# Calculated electron affinity, ionisation energy and surface energy of films that contain arsenic

Listed below are 11 films that contain arsenic, each with its electron affinity, ionisation energy and surface energy as calculated with PBE in Quantum ESPRESSO 7.5.

```
crystal           crystal structure    film  electron affinity (eV)  ionisation energy (eV)  surface energy (J/m²)
AlGa4SbAs4(100)                Imm2   4.1 Å                    3.87                   4.866                  0.444
Al5As4P(100)                   Imm2   6.0 Å                    5.05                   5.360                  0.790
In5As3P2(11-20)                 R3m   4.3 Å                    3.57                   5.215                  0.388
Ga2AsP(100)                    C2/m  13.1 Å                    4.39                   4.468                  0.910
SbAsTe2S(010)                  C2/m   8.1 Å                    3.89                   4.848                  0.122
Al2SbAs(11-20)                  R3m   6.3 Å                    4.94                   5.055                  0.602
Al5SbAs3P(11-20)                R3m   6.1 Å                    5.00                   5.129                  0.684
Ga4As3P(11-20)                  R3m   8.0 Å                    3.92                   5.049                  0.574
GaInSbAs(100)                  Pmm2   6.6 Å                    4.46                   4.601                  0.424
Ga5InAs6(010)                    Cm  12.4 Å                    4.14                   4.912                  0.539
Ga3AsPN(11-20)                 P3m1   3.7 Å                    3.43                   5.626                  0.229
```

As a rule, the electron affinity tends to be larger where the surface energy is higher. For Ga4As3P(11-20), the surface energy of 0.574 J/m² exceeds the 0.424 J/m² of GaInSbAs(100), yet its electron affinity is smaller, 3.92 eV against 4.46 eV, contrary to the trend. The electron affinity ranges from 3.43 eV for Ga3AsPN(11-20) to 5.05 eV for Al5As4P(100). For the 4 crystals that contain aluminium, the electron affinity averages 4.71 eV, whereas the other crystals average 3.97 eV.